Crystals that contain silicon: density and volume per atom

The table lists the density and volume per atom of 19 crystals that contain silicon, calculated with PBE in the unnamed code. Unlike the other columns, the mean atomic mass comes from the formula alone.

```
crystal     structure  density (g/cm³)  mean atomic mass (u)  volume per atom (Å³)
SiB2            P-4n2             1.96                    17                  14.0
SiO2         P6_3/mmc             1.92                    20                  17.3
SiO2             Pbam             2.33                    20                  14.3
Si7B            P-4m2             2.35                    26                  18.3
Si5O           P6/mmm             2.16                    26                  20.0
Si4Cl          P4/mmm             2.19                    30                  22.4
V2SiN2           Cmmm             4.31                    32                  12.2
Si2As          P4/mbm             3.88                    44                  18.7
Ni3Si              P1             7.73                    51                  11.0
LaSiO          P4/mmm             4.57                    61                  22.2
AgSi           P4/nmm             6.71                    68                  16.8
PdIrSi4      I4_1/amd             7.17                    68                  15.9
Y2Si      cubic Laves             4.35                    69                  26.2
Nb2Si     cubic Laves             6.53                    71                  18.1
Ru2SiGe3     P6_3/mmc             6.70                    75                  18.5
SiSb      zinc blende             4.24                    75                  29.4
Lu2SiBr2         P4mm             4.14                   108                  43.1
Eu3Si      Cu3Au type             7.10                   121                  28.3
Hf4Si            I4/m            12.09                   148                  20.4
```

In most cases, the crystals with the higher density also have the higher mean atomic mass. Exceptions exist. For Ni3Si, the density is 7.73 g/cm³ and the mean atomic mass 51 u, for Lu2SiBr2 they are 4.14 g/cm³ and 108 u, so the density of Ni3Si is higher while its mean atomic mass is lower. Lu2SiBr2 has heavier atoms than Ni3Si and is still less dense. Each atom of Lu2SiBr2 occupies 43.1 Å³, each atom of Ni3Si only 11.0 Å³, and this difference in volume decides the density. The density ranges from 1.92 g/cm³ for SiO2 (P6_3/mmc) to 12.09 g/cm³ for Hf4Si. Averaged over the 4 crystals that contain oxygen, the density is 2.75 g/cm³, against 5.43 g/cm³ for the others.